The table below lists the volume per atom and density of 10 crystals that contain rubidium, as calculated with PBE in the unnamed code. The mean atomic mass is taken from the chemical formula and does not depend on the calculations.

| crystal | volume per atom (Å³) | mean atomic mass (u) | density (g/cm³) |
|---|---|---|---|
| RbHg (P6/mmm) | 70.99 | 143.0 | 3.3 |
| RbNa (CsCl type) | 61.84 | 54.2 | 1.5 |
| Rb3Al (Cu3Au type) | 56.84 | 70.8 | 2.1 |
| Rb3RhW (Pm-3m) | 51.81 | 108.6 | 3.5 |
| RbBi3 (Cu3Au type) | 34.15 | 178.1 | 8.7 |
| Rb2Ge3 (I4_132) | 33.74 | 77.8 | 3.8 |
| RbCl (CsCl type) | 32.07 | 60.5 | 3.1 |
| RbFe3 (P6_3/mmc) | 26.97 | 63.3 | 3.9 |
| RbAg3 (I4/mmm) | 25.11 | 102.3 | 6.8 |
| RbH2 (Cm) | 21.20 | 29.2 | 2.3 |

The two properties tend to move together: where the density is higher, the mean atomic mass is usually higher too. A counterexample appears with RbFe3 and RbHg: with 3.9 g/cm³ against 3.3 g/cm³, RbFe3 has the higher density, and still its mean atomic mass is lower, at 63.3 u compared with 143.0 u. Although its atoms are heavier, RbHg is the less dense of the two because they take up more room, with a volume per atom of 70.99 Å³ against 26.97 Å³ for RbFe3. Since density is the mean atomic mass divided by the volume per atom, the larger volume accounts for the difference. Likewise, RbCl has a higher density than Rb3Al (3.1 g/cm³ against 2.1 g/cm³), and still the mean atomic mass of RbCl is lower, with 60.5 u compared with 70.8 u. That Rb3Al is less dense than RbCl while having the heavier atoms is explained entirely by the space per atom. In Rb3Al it is 56.84 Å³, in RbCl it is 32.07 Å³, and density is the mean atomic mass over the volume per atom. Among all entries, RbBi3 shows the highest density and RbNa the lowest density, with values of 8.7 g/cm³ and 1.5 g/cm³ respectively. Volumes calculated with PBE tend to come out slightly larger than measured ones, which makes the densities slightly too low.